# Minimum direct gap, ionisation energy and electron affinity in sheets that contain bismuth

This entry collects minimum direct gap, ionisation energy and electron affinity for 11 sheets that contain bismuth. None of the values is measured: I calculated all of them in VASP with HSE06. Before these calculations I relaxed the crystal structures with a different method, PBE+D3(BJ).

```
crystal,form,minimum direct gap (eV),ionisation energy (eV),electron affinity (eV)
Bi4BrCl3O4,2 layers,3.5,8.1,4.6
BiI3,2 layers,3.2,7.0,3.8
BiSbI6,2 layers,2.9,6.6,3.8
Bi2Sb2Te3Se3,single layer,1.3,5.5,4.4
BiSb3Te5Se,single layer,1.3,5.2,4.2
Bi2Te2Se,"parallel, Te over Te",1.3,5.5,4.4
Bi3SbTe3Se3,single layer,1.3,5.6,4.6
InBiTeSe2,single layer,1.0,5.7,4.7
Bi4Te3Se3,2 layers,0.9,5.5,4.6
Bi2Te3,3 layers,0.8,5.1,4.4
BiSb3Te6,2 layers,0.7,4.9,4.2
```

Of the crystals listed, Bi4BrCl3O4 has the largest minimum direct gap, 3.5 eV, and BiSb3Te6 the smallest, 0.7 eV. I see a general tendency for the ionisation energy to be higher in crystals whose minimum direct gap is larger. Compare Bi2Sb2Te3Se3 and InBiTeSe2. Although the minimum direct gap of Bi2Sb2Te3Se3 (1.3 eV) is larger than that of InBiTeSe2 (1.0 eV), the ionisation energy of Bi2Sb2Te3Se3 (5.5 eV) is lower than that of InBiTeSe2 (5.7 eV). Averaged over the 8 crystals that contain tellurium, the minimum direct gap comes to 1.1 eV, against 3.2 eV for the rest.